Calculated mean nearest-neighbour distance and density of crystals that contain tin

In the table that follows, each of 8 crystals that contain tin is listed with its mean nearest-neighbour distance and density, as calculated in GPAW with PBE.

| crystal | mean nearest-neighbour distance (Å) | density (g/cm³) |
|---|---|---|
| LuMn6Sn6 (P6/mmm) | 2.7551 | 8.85 |
| ZnCdSn2Sb4 (I-4) | 2.7468 | 5.49 |
| NiCuSn3 (P3m1) | 2.6890 | 7.68 |
| Si3GeSn4 (Pmm2) | 2.5942 | 4.64 |
| Si3Ge5Sn2 (Imm2) | 2.4707 | 4.57 |
| Cu2SnS3 (Cm) | 2.3332 | 4.54 |
| SnO2 (R32) | 1.9543 | 3.11 |
| SiSnC4 (P3m1) | 1.7575 | 5.07 |

The density is highest for LuMn6Sn6, at 8.85 g/cm³, and lowest for SnO2, at 3.11 g/cm³. If we order the crystals by mean nearest-neighbour distance, the density mostly increases along the list, so a larger mean nearest-neighbour distance tends to come with a higher density. Si3Ge5Sn2 and SiSnC4 go against this tendency. Si3Ge5Sn2 has the larger mean nearest-neighbour distance (2.4707 Å against 1.7575 Å), yet its density is lower: 4.57 g/cm³ against 5.07 g/cm³. The crystals LuMn6Sn6 and ZnCdSn2Sb4 have nearly the same mean nearest-neighbour distance, 2.7551 Å and 2.7468 Å, yet their density differs clearly: 8.85 g/cm³ against 5.49 g/cm³.

We should expect the volumes from PBE to be slightly too large and the densities correspondingly slightly too low.